# Calculated volume per atom, band gap and effective hole mass of crystals that contain scandium

The table lists the volume per atom, band gap and effective hole mass of 11 crystals that contain scandium, calculated with PBEsol in VASP. The values of mean atomic mass were taken from the formulas and were not part of the computed results.

```
crystal      structure  volume per atom (Å³)  band gap (eV)  mean atomic mass (u)  hole mass (mₑ)
Sc2Al2GaSb5         Cc                  31.2          0.716                 82.24            0.38
ScTlSe2           R-3m                  25.0          0.320                101.82            0.21
ScInAg2S4       P222_1                  23.5          1.214                 62.97            1.79
BaLaScO4          I4mm                  15.1          2.887                 55.03            1.39
ScAl3In4N8          Pm                  13.4          1.014                 43.58            0.59
YScAl2N4         P-42m                  13.1          1.705                 30.48            2.46
Y2ScAlN4          Cmmm                  12.4          0.303                 38.22            0.30
LaScNb2O8          I-4                  12.2          3.458                 41.47            1.69
Sc2AlInN4        I-4m2                  11.0          1.341                 35.97            0.66
YSc3Al2N6         Pmm2                  10.9          0.391                 30.15            0.39
Sc2AlInN4         C2/m                  10.9          1.522                 35.97            0.64
```

The 6 crystals that contain nitrogen had a mean volume per atom of 11.9 Å³, compared with 21.4 Å³ for the remainder. In most cases, a larger volume per atom was accompanied by a higher mean atomic mass. An exception was YScAl2N4, whose volume per atom of 13.1 Å³ exceeded the 12.2 Å³ of LaScNb2O8, while its mean atomic mass of 30.48 u was lower than the 41.47 u of LaScNb2O8.